Computed density and formation energy, crystals of space group Immm

The table gives density and formation energy for 7 crystals of space group Immm, calculated with PET-OMAD-S in UPET 0.3.1. Mean atomic mass is taken from the formula rather than calculated.

```
crystal,density (g/cm³),formation energy (eV/atom),mean atomic mass (u)
Ba3Al2Si2,4.1,-0.3697,74.59
NbPS,5.5,-0.9456,51.98
YSc2In2N5,6.4,-1.0993,47.85
MgAg2,7.7,-0.1838,80.02
Hf3AlN2,11.3,-0.9654,98.41
Hf3GaN2,12.5,-1.1298,105.53
Hf3BN2,13.1,-1.5462,95.72
```

Crystals with a higher mean atomic mass mostly have a higher density as well. Ba3Al2Si2 goes against this. Its mean atomic mass is higher than that of YSc2In2N5 (74.59 u against 47.85 u), yet its density is lower (4.1 g/cm³ against 6.4 g/cm³). Volume per atom explains it. For Ba3Al2Si2 it is 30.211 Å³, for YSc2In2N5 only 12.383 Å³. Since density is mean atomic mass divided by this volume, Ba3Al2Si2 ends up less dense even with its heavier atoms.